Maximum atomic spin moment and density of states near the Fermi level of films with (110) faces

The table holds calculated maximum atomic spin moment and density of states near the Fermi level. It covers 14 films with (110) faces. The calculations used PBE in VASP 6.6.1.

| crystal | crystal structure | film | max. spin moment of an atom (μB) | DOS within 0.2 eV of the Fermi level (states/eV per atom) |
|---|---|---|---|---|
| MnCo2Au(110) | Pmm2 | 8.6 Å | 3.794 | 0.85 |
| CuAuPtRu(110) | Pmm2 | 4.5 Å | 0.334 | 1.22 |
| Fe(110) | fcc | 7.4 Å | 2.830 | 1.40 |
| CoNi2Cu(110) | P4mm | 5.3 Å | 1.879 | 1.46 |
| Co2Pd7(110) | – | 12 Å, Co at the surface | 2.154 | 1.60 |
| Mn2CoO3(110) | – | 9 Å, Co at the surface | 4.225 | 0.61 |
| Hf2V3B5(110) | – | 8 Å, Hf at the surface | 0.078 | 0.64 |
| FeRu2Si(110) | Heusler | 4.2 Å | 2.924 | 1.32 |
| FeCo2Ni2(110) | I4/mmm | 5.3 Å | 2.912 | 1.41 |
| Co(110) | fcc | 10.0 Å | 1.843 | 1.16 |
| ScHfCo2(110) | Heusler | 4.4 Å | 0.000 | 0.95 |
| Ti2AlPt(110) | – | 8 Å, Pt at the surface | 0.687 | 1.13 |
| CoRh(110) | P4/mmm | 7.5 Å | 1.863 | 1.65 |
| ScTaFeCo(110) | P4mm | 4.3 Å | 1.206 | 1.10 |

There is no clear link between the maximum atomic spin moment and the density of states near the Fermi level in these data.